# Densities of states near the Fermi level across a set of crystals of space group Cmme

For 11 crystals of space group Cmme we list here the densities of states near the Fermi level, which were obtained from calculations with r2SCAN, carried out in VASP 6.6.1. It should be said that the structures were not relaxed in these calculations but had been relaxed beforehand with PBEsol. The column of mean atomic masses is derived from the formulae and does not depend on the calculations.

```
crystal    mean atomic mass (u)  DOS within 0.2 eV of the Fermi level (states/eV per atom)
Fe2Ni                     56.79                                                      0.734
FeCo                      57.39                                                      0.681
NbW                      138.37                                                      0.605
TiCoIrSi2                 71.04                                                      0.512
WMo                      139.90                                                      0.488
Al2CuRu                   54.64                                                      0.458
TaCoIrSi2                 97.65                                                      0.433
HfCoIrSi2                 97.16                                                      0.339
Cd3SbAs                  106.78                                                      0.226
InCuO                     64.79                                                      0.112
Cd3AsP                    88.63                                                      0.101
```

The highest density of states near the Fermi level in the table belongs to Fe2Ni and the lowest to Cd3AsP, the two values being 0.734 states/eV per atom and 0.101 states/eV per atom. If one sets the density of states near the Fermi level against the mean atomic mass, no consistent pattern emerges for these crystals.